Here are 18 crystals of space group Pmm2 with their volume per atom and density. None of these numbers were measured. They come from SevenNet-l3i5 calculations run in SevenNet. Unlike the other values, the mean atomic mass is fixed by the formula alone.

```
crystal,mean atomic mass (u),volume per atom (Å³),density (g/cm³)
Ca2NbBiO6,48,17.193,4.6
AgIrW2,167,15.865,17.5
Ba2ScTaO6,60,14.524,6.8
Sr2LaTaO6,59,17.858,5.5
Zr2SnPbO6,60,15.137,6.6
Rb2TaNbO6,54,14.098,6.4
Cu5Ag7Sn3Sb,97,17.645,9.1
Ba2HfTiO6,60,14.172,7.0
Sn2TeN,95,22.716,6.9
CsGaSeO,74,26.054,4.7
Sr2ZrHfO6,54,14.554,6.2
Al5GaAs6,55,23.664,3.8
MnCuAs,64,14.335,7.5
NbPb2BiO6,81,17.752,7.6
GaCu6Sn,71,13.476,8.8
MnCoCu3Pd3,78,13.652,9.5
ZrTiGe2O6,38,13.731,4.6
SrMgHfTiO6,43,13.603,5.3
```

The density ranges from 3.8 g/cm³ for Al5GaAs6 up to 17.5 g/cm³ for AgIrW2. Crystals with a higher mean atomic mass mostly have a higher density as well. The rule is not strict, though.

Not every crystal fits. Sn2TeN has a higher mean atomic mass than GaCu6Sn, 95 u against 71 u. Yet its density is lower, 6.9 g/cm³ against 8.8 g/cm³. Why is Sn2TeN less dense than GaCu6Sn, when its atoms are heavier? They take up more room: 22.716 Å³ per atom against 13.476 Å³. That extra room more than makes up for the extra mass. CsGaSeO breaks the pattern too when set beside Ba2ScTaO6. It has the higher mean atomic mass of the two, 74 u against 60 u. Its density of 4.7 g/cm³ is still lower than the 6.8 g/cm³ found for Ba2ScTaO6. The volume per atom of CsGaSeO is 26.054 Å³. For Ba2ScTaO6 it is 14.524 Å³. This is why CsGaSeO ends up less dense than Ba2ScTaO6, even though its atoms weigh more. Split the table in two. The 11 crystals that contain oxygen average 5.9 g/cm³ in density, the rest 9.0 g/cm³.